Calculated work function and density of states near the Fermi level of films with (100) faces

In SIESTA, with AM05, the work function and density of states near the Fermi level were calculated for 8 films with (100) faces, and the table reports the results. Relaxation of the crystal structures had been done beforehand with r2SCAN.

```
crystal        crystal structure    film  work function (eV)  DOS within 0.2 eV of the Fermi level (states/eV per atom)
Hf6CN5(100)                 C2/m   6.8 Å                 2.1                                                       0.26
AlAg8(100)                I4/mmm   8.5 Å                 4.0                                                       0.32
Cu5Pt(100)                  C2/m  15.7 Å                 4.4                                                       0.34
In4CuAg(100)                I422   6.8 Å                 3.9                                                       0.44
ZrNiP2(100)               P4/nmm   3.6 Å                 4.2                                                       0.47
TiWO4(100)                 I-4m2   5.8 Å                 4.1                                                       0.54
LaPd2Sb2(100)             P4/nmm   9.3 Å                 3.9                                                       0.55
ZrHfN(100)                  Cmmm  15.0 Å                 2.9                                                       0.64
```

The highest density of states near the Fermi level in the table belongs to ZrHfN(100) (0.64 states/eV per atom), the lowest to Hf6CN5(100) (0.26 states/eV per atom). In this table, the density of states near the Fermi level and the work function show no clear relation.